A table of densities of states near the Fermi level for crystals of two elements

Calculations with PW91 in GPAW provide the densities of states near the Fermi level of the 6 crystals of two elements gathered in the table below. All structures had first been relaxed with PBEsol, and the present calculations were carried out on these relaxed structures. The mean atomic mass is listed alongside the calculated values, although it follows simply from the composition given by the formula.

| crystal | structure | mean atomic mass (u) | DOS within 0.2 eV of the Fermi level (states/eV per atom) |
|---|---|---|---|
| ZnAu7 | P2/m | 181 | 0.28 |
| IrSn | P6/mmm | 155 | 0.30 |
| AlSb | CsCl type | 74 | 0.51 |
| FeSn | P6/mmm | 87 | 0.89 |
| CoGe | P6_3/mmc | 66 | 0.92 |
| ZrCu | Cm | 77 | 1.02 |

The density of states near the Fermi level and the mean atomic mass tend to run in opposite directions: where the density of states near the Fermi level is higher, the mean atomic mass is mostly lower. Compare FeSn and AlSb. Although the density of states near the Fermi level of FeSn is higher (0.89 states/eV per atom against 0.51 states/eV per atom), its mean atomic mass (87 u) is higher than the 74 u of AlSb.